r2SCAN calculations in GPAW 26.7.0 supplied the formation energy, density and volume per atom of the 15 crystals that contain iridium in the following table. Unlike the other quantities, the mean atomic mass requires no calculation beyond the formula.

<table>
<tr><th>crystal</th><th>structure</th><th>mean atomic mass (u)</th><th>formation energy (eV/atom)</th><th>density (g/cm³)</th><th>volume per atom (Å³)</th></tr>
<tr><td>NiIrSi4</td><td>P4/mmm</td><td>61</td><td>-0.456</td><td>7.09</td><td>14.179</td></tr>
<tr><td>NiIr2Si6</td><td>I4/mmm</td><td>68</td><td>-0.477</td><td>7.75</td><td>14.566</td></tr>
<tr><td>Co6NiIr</td><td>P-6m2</td><td>76</td><td>-0.014</td><td>11.10</td><td>11.307</td></tr>
<tr><td>Al3Cu3Ir2</td><td>P3m1</td><td>82</td><td>-0.398</td><td>9.47</td><td>14.378</td></tr>
<tr><td>Ti3Cu5IrW</td><td>Amm2</td><td>84</td><td>-0.086</td><td>10.11</td><td>13.748</td></tr>
<tr><td>Ti3Ir</td><td>Pm-3n</td><td>84</td><td>-0.611</td><td>8.93</td><td>15.615</td></tr>
<tr><td>AlCu2Ir</td><td>R3m</td><td>87</td><td>-0.254</td><td>11.20</td><td>12.832</td></tr>
<tr><td>Cu3Ir</td><td>Cu3Au type</td><td>96</td><td>0.112</td><td>12.87</td><td>12.350</td></tr>
<tr><td>AlIrMo6</td><td>Pm-3</td><td>99</td><td>-0.175</td><td>10.80</td><td>15.280</td></tr>
<tr><td>Cu2Ir</td><td>P-3m1</td><td>106</td><td>0.058</td><td>13.88</td><td>12.730</td></tr>
<tr><td>Pt3IrSi4</td><td>Pm</td><td>111</td><td>-0.717</td><td>12.41</td><td>14.886</td></tr>
<tr><td>PtIrSiGe</td><td>Pmn2_1</td><td>122</td><td>-0.596</td><td>13.28</td><td>15.255</td></tr>
<tr><td>IrRu3</td><td>Pmm2</td><td>124</td><td>-0.046</td><td>15.00</td><td>13.711</td></tr>
<tr><td>IrRu</td><td>P4/mmm</td><td>147</td><td>-0.020</td><td>17.52</td><td>13.896</td></tr>
<tr><td>HfTlIrRu</td><td>F-43m</td><td>169</td><td>-0.375</td><td>16.44</td><td>17.071</td></tr>
</table>

On the whole, the mean atomic mass is higher where the density is higher. An exception is Co6NiIr: its density is higher than that of Ti3Ir (11.10 g/cm³ against 8.93 g/cm³), yet its mean atomic mass is lower (76 u against 84 u).

Because the atoms of Ti3Ir take up more room than those of Co6NiIr, at 15.615 Å³ compared with 11.307 Å³, Ti3Ir is the less dense of the two in spite of its heavier atoms. The density ranges from 7.09 g/cm³ for NiIrSi4 to 17.52 g/cm³ for IrRu. The 3 crystals that contain ruthenium have a mean density of 16.32 g/cm³, the remainder one of 10.74 g/cm³.